Listed below are 10 crystals of space group F-43m that contain oxygen with their band gap, minimum optical phonon frequency, transverse speed of sound and lattice parameter a. All values were computed with PBEsol using VASP 6.6.1.

| crystal | band gap (eV) | min. optical phonon at Γ (cm⁻¹) | transverse speed of sound (km/s) | a (Å) |
|---|---|---|---|---|
| ZnGa4CdO8 | 1.984 | 125.8 | 3.195 | 8.503 |
| CaLaTiAlO6 | 2.869 | −180.3 | 4.753 | 7.601 |
| Mg4TiSnO8 | 2.958 | 161.3 | 4.219 | 8.483 |
| Sc4ZnCdO8 | 2.983 | 115.9 | 3.716 | 8.851 |
| ZnAl4CdO8 | 3.197 | 155.5 | 4.095 | 8.256 |
| BaNaNbSnO6 | 3.367 | −52.9 | 4.040 | 8.074 |
| SiGeO4 | 4.272 | −125.7 | 4.124 | 7.684 |
| BaSrHfGeO6 | 4.322 | 77.9 | 3.783 | 7.953 |
| Mg4TiSiO8 | 4.650 | 185.4 | 5.134 | 8.236 |
| SiCO4 | 5.847 | −210.2 | 5.735 | 6.848 |

Where the lattice parameter a is larger, the minimum optical phonon frequency is mostly higher too. Sc4ZnCdO8 and Mg4TiSiO8 depart from this. Sc4ZnCdO8 has the larger lattice parameter a (8.851 Å against 8.236 Å), yet its minimum optical phonon frequency is lower (115.9 cm⁻¹ against 185.4 cm⁻¹). No crystal in the table exceeds the minimum optical phonon frequency of Mg4TiSiO8, which is 185.4 cm⁻¹. None falls below that of SiCO4, which is −210.2 cm⁻¹. A negative value in the frequency column marks an imaginary mode. Such a mode means that this form of the structure is not stable.